Calculated minimum direct gap and effective hole mass of crystals that contain germanium

To get a feel for how such data can be read, we start from a table of 17 crystals that contain germanium. Their minimum direct gap and effective hole mass were calculated with GLLB-SC in GPAW. The structures used here were not relaxed with the same method but had been relaxed beforehand with rev-vdW-DF2. The values of mean atomic mass are not outcomes of the calculations but follow from the formula of each crystal.

| crystal | structure | minimum direct gap (eV) | hole mass (mₑ) | mean atomic mass (u) |
|---|---|---|---|---|
| Ge2BiSb3Te8 | Cm | 0.41 | 0.32 | 124.3 |
| GeSnSe2 | Pmn2_1 | 1.31 | 0.26 | 87.3 |
| GeSnPI | Pmn2_1 | 1.64 | 0.68 | 87.3 |
| Ge8Te4Se3S | Pm | 0.73 | 0.27 | 85.0 |
| Ge3PbSe2S2 | Imm2 | 0.71 | 0.13 | 80.9 |
| Sc2Ge2Se5 | P-3m1 | 1.32 | 0.46 | 70.0 |
| Ge4Se3S | P2_1 | 1.62 | 0.48 | 69.9 |
| Ge2SeS | Pmn2_1 | 1.72 | 0.33 | 64.1 |
| GeSnS2 | Pmn2_1 | 1.83 | 0.36 | 63.9 |
| Ge2BrN | Pmn2_1 | 1.61 | 0.80 | 59.8 |
| Ge3SnS4 | Pm | 1.95 | 0.51 | 58.1 |
| CdGeO2 | Pnma | 3.17 | 1.20 | 54.3 |
| SrGeS3 | R3m | 0.79 | 1.00 | 51.3 |
| SrGeCl4 | P4/nmm | 4.88 | 2.02 | 50.3 |
| Ge2NCl | Pmn2_1 | 1.59 | 0.77 | 48.7 |
| TiGeO3 | R-3 | 2.46 | 0.57 | 33.7 |
| MgGeO2 | Pnma | 2.42 | 0.99 | 32.2 |

There is a clear inverse trend between the effective hole mass and the mean atomic mass. On the whole, the crystals with a larger effective hole mass show a lower mean atomic mass. Not every pair follows the trend, however. GeSnPI has a larger effective hole mass than Ge2SeS, with 0.68 mₑ compared with 0.33 mₑ, but its mean atomic mass of 87.3 u is higher than the 64.1 u of Ge2SeS. Of all the crystals listed, SrGeCl4 has the largest effective hole mass (2.02 mₑ) and Ge3PbSe2S2 the smallest (0.13 mₑ). Among the crystals listed, 6 contain selenium. Their effective hole mass averages 0.32 mₑ, compared with 0.84 mₑ for the others.